# Oxygen-doped crystals that contain nitrogen: density of states near the Fermi level, distance to the site's neighbours and substitution energy

We report the density of states near the Fermi level, distance to the site's neighbours and substitution energy of 12 oxygen-doped crystals that contain nitrogen, calculated at the r2SCAN level with the unnamed code.

| crystal | crystal structure | defect | DOS within 0.4 eV of the Fermi level (states/eV per atom) | mean distance to neighbours (Å) | substitution energy (eV) |
|---|---|---|---|---|---|
| Sc3HfN4 | Pm-3m | O-doped, cell of 32 atoms | 0.1 | 2.295 | -2.01 |
| ZrHfN | Pmn2_1 | O-doped, cell of 24 atoms | 0.4 | 2.277 | -1.66 |
| ZrTiN2 | R-3m | O-doped, cell of 32 atoms | 0.4 | 2.287 | -1.62 |
| VRuN | I-4m2 | O-doped, cell of 30 atoms | 0.7 | 2.135 | -1.56 |
| BaN2 | C2/c | O-doped, cell of 24 atoms | 0.5 | 1.410 | -1.39 |
| ZrNbN2 | P-6m2 | O-doped, cell of 36 atoms | 0.4 | 2.287 | -1.38 |
| MoN | P6_3mc | O-doped, cell of 32 atoms | 0.3 | 2.232 | -1.33 |
| ZrHfN2 | Pm | O-doped, cell of 24 atoms | 0.3 | 2.346 | -1.07 |
| Hf5N4 | R-3m | O-doped, cell of 36 atoms | 0.4 | 2.348 | -0.93 |
| ZrHf2Ta3N6 | P3m1 | O-doped, cell of 48 atoms | 0.3 | 2.280 | -0.85 |
| Ta5NbN3 | Cm | O-doped, cell of 27 atoms | 0.4 | 2.169 | -0.36 |
| W2MoN3 | P-6m2 | O-doped, +2% biaxial strain in the (0001) plane, cell of 24 atoms | 0.5 | 2.290 | -0.03 |

Among all entries, O-doped W2MoN3 has the highest substitution energy at -0.03 eV, while O-doped Sc3HfN4 has the lowest at -2.01 eV. The tabulated values show no consistent link between substitution energy and distance to the site's neighbours.

Defect energies are for neutral defects, with atoms exchanged with the pure elements.